Minimum direct gaps of crystals of two elements

This file holds minimum direct gaps for 9 crystals of two elements. The values come from LAK calculations run in VASP. The crystal structures were relaxed with r2SCAN before these calculations. The column for mean atomic mass is taken from the formula. No calculation was needed for it.

| crystal | mean atomic mass (u) | minimum direct gap (eV) |
|---|---|---|
| GeO2 (P6_222) | 34.9 | 4.141 |
| ZrSe2 (Pca2_1) | 83.1 | 1.267 |
| SiC (zinc blende) | 20.0 | 5.537 |
| InAs (zinc blende) | 94.9 | 0.543 |
| SiGe (P3m1) | 50.4 | 1.429 |
| K2S (antifluorite) | 36.8 | 2.880 |
| CaPt (P2_13) | 117.6 | 0.256 |
| Zr3N4 (I-43d) | 47.1 | 1.172 |
| MgO (R-3m) | 20.2 | 5.220 |

The minimum direct gap is largest for SiC and smallest for CaPt. The values are 5.537 eV and 0.256 eV. Sorting by minimum direct gap roughly reverses the order by mean atomic mass. Crystals with a larger minimum direct gap mostly have a lower mean atomic mass. ZrSe2 is an exception. Its minimum direct gap is larger than that of Zr3N4 (1.267 eV against 1.172 eV). Yet its mean atomic mass is higher: 83.1 u against 47.1 u.